Crystals with the zinc-blende structure: effective hole mass and effective electron mass

This table holds calculated values of effective hole mass and effective electron mass for 12 crystals with the zinc-blende structure. The calculations used PBEsol and were run in Elk. Mean atomic masses are taken from the formulas and do not depend on the calculations.

```
crystal  hole mass (mₑ)  mean atomic mass (u)  electron mass (mₑ)
InP               0.113                  72.9               0.046
CdSe              0.130                  95.7               0.047
GaP               0.206                  50.3               0.303
AlP               0.345                  29.0               0.316
CdTe              0.134                 120.0               0.053
ZnTe              0.183                  96.5               0.084
GaN               0.352                  41.9               0.157
BAs               0.230                  42.9               0.291
GaAs              0.063                  72.3               0.024
ZnSe              0.217                  72.2               0.092
BP                0.279                  20.9               0.307
BeTe              0.278                  68.3               0.352
```

In most pairs of crystals, the one with the larger effective hole mass also has the larger effective electron mass. GaN and BeTe go against this tendency. GaN has the larger effective hole mass (0.352 mₑ against 0.278 mₑ), yet its effective electron mass, 0.157 mₑ, is smaller than that of BeTe, 0.352 mₑ.